### Crystals that contain zinc: band gaps

The table lists band gaps for 14 crystals that contain zinc, calculated with GLLB-SC in GPAW. All crystal structures had been relaxed with PBEsol before these calculations. The mean atomic mass follows directly from each formula and is not an output of the calculations.

```
crystal,mean atomic mass (u),band gap (eV)
ZnCdTeSe (P3m1),96.09,1.50
Mg3ZnS4 (P-43m),33.32,5.25
Zn3Cd2HgSe6 (P3m1),91.28,0.85
ZnGa2Se4 (Aem2),74.39,2.25
Zn2BeHgTe4 (C2),106.35,1.67
MgZn3S4 (Pmn2_1),43.59,4.21
Zn4CdS5 (P3m1),53.42,2.80
Zn3Hg3SeS5 (P3m1),86.43,1.17
Zn4SeS3 (P-43m),54.58,3.28
Zn2CdSe2S (P3m1),72.20,2.28
ZnCd3SeS3 (Cm),72.22,2.20
ZnPb4SeS4 (Cm),110.14,1.85
MgZn2Te3 (P3m1),89.64,2.29
CaZnO2 (P3m1),34.36,4.33
```

Mg3ZnS4 has the largest band gap in the table (5.25 eV), and Zn3Cd2HgSe6 has the smallest band gap (0.85 eV). Sorting by mean atomic mass roughly reverses the order by band gap, with smaller band gaps mostly among crystals of higher mean atomic mass.

An exception: ZnPb4SeS4 has a higher mean atomic mass than Zn3Cd2HgSe6 (110.14 u against 91.28 u), yet its band gap is larger (1.85 eV against 0.85 eV). If the table is split, the 3 crystals that contain magnesium come to a mean band gap of 3.92 eV, the rest to 2.20 eV.